We calculated the minimum direct gap and lattice parameter a of 6 crystals of space group P4/mmm that contain iodine with PBE, using the unnamed plane-wave code. The table shows the results.

```
crystal    minimum direct gap (eV)  a (Å)
RbGeIBr2                     0.469   5.57
Rb2SnPbI6                    0.841   6.34
Ba2NaTlI6                    2.631   6.72
Tl2SnPbI6                    0.776   6.30
K2SnPbI6                     0.822   6.32
Cs2SnPbI6                    0.871   6.36
```

Without exception, the crystals stand in the same order whether ranked by lattice parameter a or by minimum direct gap. Ba2NaTlI6 has the largest lattice parameter a in the table, 6.72 Å, and RbGeIBr2 has the smallest, 5.57 Å. Each step down the group in the series K2SnPbI6 6.32 Å, Rb2SnPbI6 6.34 Å, Cs2SnPbI6 6.36 Å leads to a higher lattice parameter a.